### Calculated values: ionisation energy and minimum direct gap of films that contain germanium

Here are ionisation energy and minimum direct gap of 9 films that contain germanium. Every number comes from an HSE03 calculation in VASP 6.6.1. Structures were not relaxed at this level but taken from a PBE relaxation.

| crystal | crystal structure | film | ionisation energy (eV) | minimum direct gap (eV) |
|---|---|---|---|---|
| GePbSe2(110) | P4/mmm | 14.9 Å | 4.598 | 0.77 |
| ZnGeP2(110) | I-42d | 5.8 Å | 5.762 | 0.84 |
| SiGe(010) | Imm2 | 17.8 Å, H-capped | 4.751 | 1.36 |
| SiGeN2O(010) | Cm | 4.5 Å | 6.916 | 1.56 |
| Sc2GeTe4(100) | I-4m2 | 5.9 Å | 5.209 | 1.62 |
| Sc2GeTe2Se2(100) | Imm2 | 5.7 Å | 4.957 | 1.65 |
| Ge2TeS(010) | Cm | 4.0 Å | 5.325 | 1.70 |
| GeO2(001) | P4_12_12 | 11.0 Å | 9.163 | 3.44 |
| SiGeO4(001) | P2/c | 4.7 Å | 9.039 | 5.17 |

The largest minimum direct gap in the table belongs to SiGeO4(001) (5.17 eV), the smallest to GePbSe2(110) (0.77 eV). As a rule, minimum direct gap and ionisation energy go up together here: a larger minimum direct gap mostly comes with a higher ionisation energy. The tendency breaks for Sc2GeTe2Se2(100) and ZnGeP2(110). Although the minimum direct gap of Sc2GeTe2Se2(100) (1.65 eV) is larger than that of ZnGeP2(110) (0.84 eV), the ionisation energy of Sc2GeTe2Se2(100) (4.957 eV) is lower than that of ZnGeP2(110) (5.762 eV). Mean minimum direct gap: 3.39 eV for the 3 crystals that contain oxygen, 1.32 eV for the remaining ones.